Calculated volume per atom, band gap and density of crystals of space group C2

The volume per atom, band gap and density of 12 crystals of space group C2 in this table come from PBEsol calculations in VASP 6.6.1.

| crystal | volume per atom (Å³) | band gap (eV) | density (g/cm³) |
|---|---|---|---|
| MgZn3Te2Se2 | 26.131 | 1.38 | 5.033 |
| In2Ag2TeS3 | 25.851 | 0.21 | 5.373 |
| Cd2As3P | 23.878 | 0.39 | 5.570 |
| Cu4SiSn3P8 | 19.871 | 0.00 | 4.628 |
| ZrHf5C2 | 17.701 | 0.00 | 11.817 |
| Ti2SiO6 | 17.645 | 3.63 | 2.298 |
| Ta2NbAl2W3 | 16.084 | 0.00 | 13.683 |
| Al3Mo3Si2Ge | 14.315 | 0.00 | 6.414 |
| ScGa2In3N6 | 11.365 | 0.96 | 7.462 |
| Mg3Zn3Al4N8 | 11.182 | 1.88 | 4.035 |
| YSc2Al3N6 | 10.407 | 0.78 | 4.572 |
| Fe6NiPtB8 | 8.150 | 0.00 | 8.599 |

- Where the density is higher, the band gap is usually smaller.
- An exception: ScGa2In3N6 has a higher density than Cu4SiSn3P8 (7.462 g/cm³ against 4.628 g/cm³), while its band gap is larger (0.96 eV against 0.00 eV).
- The density is highest for Ta2NbAl2W3, at 13.683 g/cm³, and lowest for Ti2SiO6, at 2.298 g/cm³.